What we had here were 8 crystals that contain phosphorus, and for each of them we calculated the effective hole mass and mean nearest-neighbour distance with PBE, using VASP.

| crystal | structure | hole mass (mₑ) | mean nearest-neighbour distance (Å) |
|---|---|---|---|
| Y2Si3P4O3 | P-42_1m | 0.86 | 2.016 |
| Al2B3P5 | C2 | 0.32 | 2.069 |
| Al6SbAs2P3 | Pm | 0.30 | 2.425 |
| Al4Ga3As6P | Cm | 0.17 | 2.455 |
| GaIn2BP4 | P-4m2 | 0.16 | 2.326 |
| Ga7InAs3P5 | Cm | 0.13 | 2.412 |
| In6AsP5 | R3 | 0.09 | 2.586 |
| Ga6As5P | P3m1 | 0.07 | 2.459 |

In6AsP5 stood out with the largest mean nearest-neighbour distance of the set, 2.586 Å, and Y2Si3P4O3 with the smallest mean nearest-neighbour distance, 2.016 Å. Crystals whose mean nearest-neighbour distance was larger usually had an effective hole mass that was smaller, with some exceptions. Al6SbAs2P3 and GaIn2BP4 were among the cases that broke the trend. With 2.425 Å, Al6SbAs2P3 had a mean nearest-neighbour distance that was larger than the 2.326 Å of GaIn2BP4, and still its effective hole mass of 0.30 mₑ was larger than the 0.16 mₑ of GaIn2BP4.